Using Quantum ESPRESSO 7.5 with PBEsol, the formation energy and density of states near the Fermi level were calculated for 10 crystals of space group C2/m. The table below shows what came out. The mean atomic mass is not a result of the calculations. It follows directly from the chemical formula.

```
crystal      formation energy (eV/atom)  DOS within 0.2 eV of the Fermi level (states/eV per atom)  mean atomic mass (u)
SrLaPd4As4                        -0.85                                                      0.380                  95.2
LaCoSb3                           -0.41                                                      0.451                 112.6
Co2Cu                              0.11                                                      0.886                  60.5
Hf3Nb2N5                          -1.68                                                      0.314                  79.1
Zn2Ni3Sn2                         -0.14                                                      0.470                  77.8
Mg4Ni3                            -0.02                                                      0.618                  39.0
Hg3Os4Si3                          0.14                                                      0.599                 144.7
GaInSbAs                           0.01                                                      0.378                  95.3
Al5CoNi2Rh2                       -0.79                                                      0.462                  51.7
W3Mo4                              0.00                                                      0.564                 133.6
```

The density of states near the Fermi level spans a range from 0.314 states/eV per atom for Hf3Nb2N5 up to 0.886 states/eV per atom for Co2Cu. These are the lowest and highest values in the table. In this table, a higher formation energy mostly comes with a higher density of states near the Fermi level. We should read this as a tendency, since not every pair of crystals follows it. GaInSbAs does not follow this pattern. Its formation energy of 0.01 eV/atom is higher than the -0.14 eV/atom of Zn2Ni3Sn2, yet its density of states near the Fermi level, 0.378 states/eV per atom, is lower than that of Zn2Ni3Sn2 (0.470 states/eV per atom). One point to remember is that some of these crystals exist only on paper. Calculations of this kind do not show whether they can all be made.